The table summarizes the density and volume per atom computed for 10 crystals that contain rubidium, using the PBE method as implemented in VASP. The values of the mean atomic mass are derived from the composition alone and are not results of the calculations.

```
crystal                    density (g/cm³)  volume per atom (Å³)  mean atomic mass (u)
Rb3Pt (Cu3Au type)                     4.6                 40.73                 112.9
Rb2Ge (R3m)                            1.9                 70.88                  81.2
Rb2Si (rutile)                         2.1                 53.66                  66.3
Rb2Al (rutile)                         1.8                 60.97                  66.0
RbBr (Immm)                            3.2                 43.04                  82.7
RbNa2 (P4/mmm)                         1.3                 56.14                  43.8
Rb2AgS2 (I4/mmm)                       3.3                 34.28                  68.6
Rb3Al (Cu3Au type)                     2.1                 56.52                  70.8
RbVSe3 (cubic perovskite)              3.6                 34.58                  74.7
CsRb3Tb (R-3m)                         1.8                100.20                 109.6
```

In most cases, the volume per atom is smaller where the density is higher. One counterexample is found in Rb2Ge, whose density is higher than that of RbNa2 (1.9 g/cm³ against 1.3 g/cm³) while its volume per atom is larger (70.88 Å³ against 56.14 Å³). The mean atomic mass of Rb2Ge, 81.2 u, exceeds that of RbNa2, 43.8 u, and this is why Rb2Ge is the denser crystal even though its volume per atom is larger. The upper end of the volume per atom range is occupied by CsRb3Tb (100.20 Å³) and the lower end by Rb2AgS2 (34.28 Å³). With PBE, volumes are generally overestimated slightly, and densities are correspondingly underestimated.